### Volume per atom, longitudinal speed of sound, Poisson's ratio and transverse speed of sound for a set of crystals of space group P1

The values of volume per atom, longitudinal speed of sound, Poisson's ratio and transverse speed of sound below were calculated, not measured. They cover 6 crystals of space group P1 and were obtained with PET-OMat-S in UPET 0.3.1.

```
crystal          volume per atom (Å³)  longitudinal speed of sound (km/s)  Poisson's ratio  transverse speed of sound (km/s)
Li4Al2Ga2Te5Se3                27.945                               3.501            0.282                              1.93
MgZnCd2Te2S2                   28.462                               3.865            0.326                              1.96
In12Bi2SbAs3P6                 30.140                               3.769            0.283                              2.07
Li2CuWMoO8                     11.203                               5.010            0.258                              2.86
Ta3Nb3P2N4                     12.841                               6.386            0.282                              3.52
MgZn3Si4N8                     10.641                               8.772            0.238                              5.14
```

The Poisson's ratio and the volume per atom tend to rise together. MgZnCd2Te2S2 and In12Bi2SbAs3P6 go against the tendency. The Poisson's ratio is higher for MgZnCd2Te2S2, at 0.326 against 0.283. Its volume per atom is still smaller, at 28.462 Å³ against 30.140 Å³. Consider In12Bi2SbAs3P6 and Ta3Nb3P2N4. Their Poisson's ratio is almost equal, at 0.283 and 0.282. Their volume per atom is not, at 30.140 Å³ and 12.841 Å³. The Poisson's ratio ranges from 0.238 for MgZn3Si4N8 to 0.326 for MgZnCd2Te2S2. These results do not tell us whether every crystal here can be made. Some of them exist only on paper.